# Calculated formation energy, mean nearest-neighbour distance, Young's modulus and bulk modulus of crystals of space group P-6m2 that contain phosphorus

Calculations with SevenNet-l3i5 in SevenNet supply the formation energy, mean nearest-neighbour distance, Young's modulus and bulk modulus of the 10 crystals of space group P-6m2 that contain phosphorus gathered in the following table.

<table>
<tr><th>crystal</th><th>formation energy (eV/atom)</th><th>mean nearest-neighbour distance (Å)</th><th>Young's modulus (GPa)</th><th>bulk modulus (GPa)</th></tr>
<tr><td>TaWMoP3</td><td>-0.752</td><td>2.4667</td><td>256.0</td><td>238</td></tr>
<tr><td>Fe2BiP</td><td>-0.054</td><td>2.4184</td><td>81.0</td><td>101</td></tr>
<tr><td>Fe2SbP</td><td>-0.112</td><td>2.4179</td><td>91.4</td><td>148</td></tr>
<tr><td>Zn2PCl</td><td>-0.235</td><td>2.4541</td><td>36.7</td><td>53</td></tr>
<tr><td>HfTiSbP</td><td>-0.969</td><td>2.6035</td><td>121.4</td><td>116</td></tr>
<tr><td>Ta2AsP</td><td>-0.730</td><td>2.5789</td><td>229.6</td><td>149</td></tr>
<tr><td>Ti2PBr</td><td>-0.868</td><td>2.5428</td><td>172.5</td><td>74</td></tr>
<tr><td>Sr2NiCuP2</td><td>-0.841</td><td>2.6104</td><td>89.2</td><td>69</td></tr>
<tr><td>Ca3TiP2C</td><td>-0.480</td><td>2.5741</td><td>45.5</td><td>68</td></tr>
<tr><td>Zn3AsP</td><td>-0.157</td><td>2.4284</td><td>59.9</td><td>68</td></tr>
</table>

Crystals with a larger mean nearest-neighbour distance mostly have a lower formation energy. For Ta2AsP, the mean nearest-neighbour distance of 2.5789 Å exceeds the 2.5428 Å of Ti2PBr, yet its formation energy is higher, -0.730 eV/atom against -0.868 eV/atom, contrary to the trend. Between HfTiSbP and Fe2BiP lies the full spread in formation energy, from -0.969 eV/atom to -0.054 eV/atom.